Computed volume per atom and density of crystals of space group Im-3m

I ran PBE calculations in VASP for 15 crystals of space group Im-3m, and the table gives the volume per atom and density that came out of them. The column for mean atomic mass needs no calculation. It follows from the formula of each crystal.

| crystal | mean atomic mass (u) | volume per atom (Å³) | density (g/cm³) |
|---|---|---|---|
| LiBe4 | 8.60 | 11.79 | 1.21 |
| TiB4 | 18.22 | 11.88 | 2.55 |
| Pd4B | 87.30 | 14.89 | 9.74 |
| Y3ScRu4 | 89.49 | 18.99 | 7.83 |
| Ti4Ru | 58.51 | 19.66 | 4.94 |
| Li4Si | 11.17 | 20.18 | 0.92 |
| Ta4Ga | 158.70 | 20.77 | 12.69 |
| MgCd3Se4 | 84.68 | 22.45 | 6.26 |
| Hf4Si | 148.41 | 23.66 | 10.42 |
| NaY4Tl3 | 123.97 | 27.73 | 7.42 |
| Y4Os | 109.17 | 30.56 | 5.93 |
| CdTe3 | 123.80 | 30.74 | 6.69 |
| CdTe4 | 124.56 | 33.72 | 6.13 |
| Ca3As | 48.79 | 34.88 | 2.32 |
| Bi | 208.98 | 40.30 | 8.61 |

- The highest density in the table belongs to Ta4Ga, at 12.69 g/cm³, and the lowest to Li4Si, at 0.92 g/cm³.
- On the whole, the density is higher where the mean atomic mass is higher, though not in every case.
- CdTe4 and Pd4B go against this: with 124.56 u against 87.30 u, CdTe4 has the higher mean atomic mass, while its density (6.13 g/cm³) is lower than that of Pd4B (9.74 g/cm³).
- CdTe4 is the less dense of the two although its atoms are heavier. The reason is that they take up more room, 33.72 Å³ per atom against 14.89 Å³ for Pd4B.